**Shear modulus, bulk modulus, Poisson's ratio and volume per atom for a set of crystals that contain chlorine**

We calculated shear modulus, bulk modulus, Poisson's ratio and volume per atom for 7 crystals that contain chlorine. The method was PET-OMAD-S+D3(BJ), and the program was UPET 0.3.1.

```
crystal       structure  shear modulus (GPa)  bulk modulus (GPa)  Poisson's ratio  volume per atom (Å³)
AlClO              Pmmn                43.30               57.88           0.2006                 14.35
MgCdCl4            C2/m                13.40               25.40           0.2756                 22.19
Be2BrCl3             Cm                 7.77               12.70           0.2459                 21.81
YScCl6               R3                 8.06               15.42           0.2774                 26.01
Cs2Sn2Br3Cl3       P4mm                10.38               24.46           0.3141                 34.42
Mg4AsBr4Cl          P-6                 9.24               34.24           0.3762                 26.31
Mg4AsCl5          P-62m                12.02               38.54           0.3588                 23.90
```

As a tendency, a larger volume per atom goes with a higher Poisson's ratio. The tendency does not hold for YScCl6 and Mg4AsCl5. YScCl6 has a larger volume per atom (26.01 Å³ vs. 23.90 Å³). Its Poisson's ratio is nonetheless lower (0.2774 vs. 0.3588). YScCl6 and Mg4AsBr4Cl have nearly the same volume per atom, 26.01 Å³ and 26.31 Å³. Their Poisson's ratio differs clearly: 0.2774 against 0.3762. The mean volume per atom is 27.51 Å³ among the 3 crystals that contain bromine. It is 21.61 Å³ among the others.